**Calculated volume per atom, density and formation energy of crystals of three elements**

The calculations covered 9 crystals of three elements. They were done in CP2K 2026.2 with LDA. The table records the volume per atom, density and formation energy for each.

```
crystal           volume per atom (Å³)  density (g/cm³)  formation energy (eV/atom)
PbTe3S (Cm)                      30.23            6.835                       −0.06
SbAsTe3 (C2/m)                   29.40            6.547                       −0.05
GeSnS2 (Pm)                      20.83            5.090                       −0.43
Si3GeSn3 (Cm)                    25.03            4.861                        0.10
Al3Ga5As8 (Cm)                   22.25            4.799                       −0.39
Ga2SeS (P-3m1)                   22.20            4.683                       −0.66
Ga3AsP2 (Imm2)                   20.50            4.671                       −0.39
Sc2AlN3 (I4/mmm)                 10.09            4.359                       −2.05
Al5BP6 (Cm)                      18.33            2.504                       −0.52
```

Of all the crystals, PbTe3S reached the largest volume per atom: 30.23 Å³. Sc2AlN3 had the smallest volume per atom: 10.09 Å³. Volume per atom and density tended to rise together. A larger volume per atom usually came with a higher density. The tendency failed for Al3Ga5As8 and GeSnS2. Al3Ga5As8 had a larger volume per atom (22.25 Å³ against 20.83 Å³). But its density of 4.799 g/cm³ was lower than the 5.090 g/cm³ of GeSnS2. Mean atomic mass in u, divided by volume per atom in Å³, gives density. Times 1.6605, it comes out in g/cm³. LDA tends to underestimate volumes a little. The densities are then a little too high.